### Values of Poisson's ratio and transverse speed of sound obtained for crystals that contain niobium

Calculations with PBE in VASP gave the Poisson's ratio and transverse speed of sound of 15 crystals that contain niobium, which are collected in the table below. The mean atomic mass was determined from the chemical formula and not from the calculations.

| crystal | structure | Poisson's ratio | transverse speed of sound (km/s) | mean atomic mass (u) |
|---|---|---|---|---|
| TaNb2AlW4 | P4/mmm | 0.351 | 2.28 | 141 |
| Nb3Au | Pm-3n | 0.337 | 2.47 | 119 |
| NbNiSi | P4_2/mmc | 0.387 | 2.48 | 60 |
| TiNbMo2 | C2/m | 0.370 | 2.56 | 83 |
| NbMo | Cmmm | 0.345 | 2.83 | 94 |
| Nb2WMo2 | I4/mmm | 0.320 | 2.91 | 112 |
| NbFeSb | half-Heusler | 0.293 | 3.08 | 90 |
| NbNiSi | half-Heusler | 0.325 | 3.27 | 60 |
| Nb3Si | Pm-3n | 0.304 | 3.28 | 77 |
| NbAl | Cmmm | 0.293 | 3.44 | 60 |
| Ba2NbRuO6 | Fm-3m | 0.279 | 3.51 | 56 |
| NbRh3 | Cu3Au type | 0.254 | 3.63 | 100 |
| NbVSi2 | Pmmm | 0.299 | 3.66 | 50 |
| NbP | I4_1md | 0.264 | 4.05 | 62 |
| TaNbN2 | Amm2 | 0.217 | 4.48 | 75 |

Of the crystals in the table, NbNiSi (P4_2/mmc) had the highest Poisson's ratio, at 0.387, and TaNbN2 the lowest, at 0.217. Crystals with a higher Poisson's ratio tended to have a lower transverse speed of sound. Compared with TaNb2AlW4, NbNiSi (P4_2/mmc) had a higher Poisson's ratio, 0.387 against 0.351, and yet a higher transverse speed of sound, 2.48 km/s against 2.28 km/s, contrary to the tendency. Averaged over the 3 crystals that contain molybdenum, the Poisson's ratio was 0.345, and over the remaining ones 0.300.